## Films with (100) faces: ionisation energy and minimum direct gap

Below are 8 films with (100) faces. For each, the ionisation energy and minimum direct gap are given. The values come from r2SCAN+rVV10 calculations in VASP. Structures: relaxed first with PBE, a separate method.

```
crystal        crystal structure                   film  ionisation energy (eV)  minimum direct gap (eV)
AlNO4(100)                   I-4                  4.6 Å                    8.00                    3.542
ZrGeO4(100)                I-4m2                  7.7 Å                    6.94                    3.503
SnSiO4(100)                    –  9 Å, O at the surface                    7.80                    2.368
SnO2(100)                      –  7 Å, O at the surface                    8.39                    2.062
KMgSb(100)                P4/nmm                 19.4 Å                    3.83                    1.438
In3SbP2(100)                Imm2                  8.7 Å                    5.23                    1.331
Si3Pb2C5(100)                 C2                 15.0 Å                    4.17                    1.126
Cs2Se3(100)               Cmc2_1                 16.2 Å                    4.59                    1.082
```

As a rule, the ionisation energy is higher where the minimum direct gap is larger. The rule is not strict. Not every pair fits. For ZrGeO4(100) the minimum direct gap is 3.503 eV and the ionisation energy is 6.94 eV. For SnO2(100) they are 2.062 eV and 8.39 eV. The ionisation energy of ZrGeO4(100) is lower, although its minimum direct gap is larger. Split the table. The 4 crystals that contain oxygen average 2.869 eV in minimum direct gap. The others average 1.244 eV.